## A table of elastic constant C12 and shear modulus for crystals of space group I-4m2

Using the unnamed code with r2SCAN, we obtained the elastic constant C12 and shear modulus of 9 crystals of space group I-4m2, listed below. Unlike the other columns, the mean atomic mass follows from the composition.

```
crystal	C12 (GPa)	mean atomic mass (u)	shear modulus (GPa)
VMoC	123	53	117.72
LuNbSi2O8	62	38	105.33
TiSi2C3	45	23	96.10
LuNbGe2O8	74	45	88.81
Si2Ge3C	34	48	74.16
LaTaSi2O8	52	42	73.13
Zn5Se2S3	33	58	33.24
CaCoNiSn2	34	79	24.81
In2CuSbSe2	28	95	21.41
```

At the two ends of the elastic constant C12 range sit VMoC, with 123 GPa, and In2CuSbSe2, with 28 GPa. The elastic constant C12 and the shear modulus broadly rise together: where the elastic constant C12 is higher, the shear modulus is mostly higher. Compare LuNbGe2O8 and LuNbSi2O8: the elastic constant C12 is higher for LuNbGe2O8 (74 GPa against 62 GPa), while the shear modulus of LuNbGe2O8 is lower (88.81 GPa against 105.33 GPa).